**Change in volume per atom and gap between filled and empty levels for a set of point defects in crystals that contain oxygen**

The table below lists the change in volume per atom and gap between filled and empty levels of 15 point defects in crystals that contain oxygen, all calculated with optB88-vdW in CP2K.

```
crystal	crystal structure	defect	change in volume (%)	gap between filled and empty levels (eV)
BaSnO3	cubic perovskite	Ge-doped, cell of 40 atoms	-1.6	0.00
SrSnO3	Pnma	In-doped, cell of 40 atoms	0.9	0.00
LuVO4	I4_1/a	12.5% Se	15.0	1.15
GeSnO4	Cmmm	Si-doped, cell of 24 atoms	-2.3	0.94
CaCdO2	P4/mmm	Al-doped, +3.6% biaxial strain in the (001) plane, cell of 32 atoms	-1.1	0.00
BaTiO3	P4mm	12.5% Sr	-1.1	1.74
SrSc2O4	Cmcm	Bi-doped, cell of 42 atoms	2.9	2.22
CdSnO3	C2/m	16.7% Sb	1.6	0.00
HfTiGe2O8	Pmm2	6.25% Cl	3.2	0.00
Mg2GeSnO6	R3	In-doped, cell of 40 atoms	3.2	0.00
CeO2	fluorite	Zr-doped, cell of 24 atoms	-2.5	0.70
Sr2Ca2BiSbO	I4mm	P-doped, cell of 35 atoms	-2.1	0.87
Ba2ZrHfO6	P4/mmm	Ni-doped, cell of 40 atoms	-2.7	0.34
Ga4SnO8	C2/m	Al-doped, cell of 26 atoms	-1.1	1.94
SrTiO3	cubic perovskite	Si-doped, cell of 40 atoms	-2.2	1.76
```

A plot of the gap between filled and empty levels against the change in volume per atom would show the points scattered without a clear trend.